**Calculated change in volume per atom, distance to the site's neighbours and gap between filled and empty levels for point defects in crystals that contain oxygen**

This table covers 7 point defects in crystals that contain oxygen. Its columns give the change in volume per atom, distance to the site's neighbours and gap between filled and empty levels. The numbers come from r2SCAN calculations run in VASP.

```
crystal  crystal structure                      defect  change in volume (%)  mean distance to neighbours (Å)  gap between filled and empty levels (eV)
TiVO3                  R3c                    12.5% Pb                 3.213                             2.43                                     0.260
MgO              rock salt                     3.7% Ga                 1.235                             2.18                                     0.187
ZrO2              I4_1/amd                       25% F                -0.436                             2.19                                     0.000
SnO2                  Pa-3  Ta-doped, cell of 24 atoms                 1.338                             2.02                                     0.000
BaZrO3              I4/mcm                     8.33% N                 1.036                             2.17                                     0.000
Ta2O5                 Pbam                       25% W                -0.437                             1.90                                     0.000
ZnCdO2                P3m1                    16.7% In                 0.105                             2.14                                     0.000
```

Let us start with the change in volume per atom. TiVO3 with 12.5% Pb has the largest change in volume per atom in the table, at 3.213 %. Ta2O5 with 25% W has the smallest, at -0.437 %. The gap between filled and empty levels and the change in volume per atom tend to move together. Where the gap between filled and empty levels is larger, the change in volume per atom is usually larger too. A few crystals may not follow this. Be careful with this trend. For MgO with 3.7% Ga, the gap between filled and empty levels is 0.187 eV and the change in volume per atom is 1.235 %. For Ta-doped SnO2, the gap between filled and empty levels is 0.000 eV and the change in volume per atom is 1.338 %. Here the larger gap between filled and empty levels comes with a change in volume per atom that is smaller.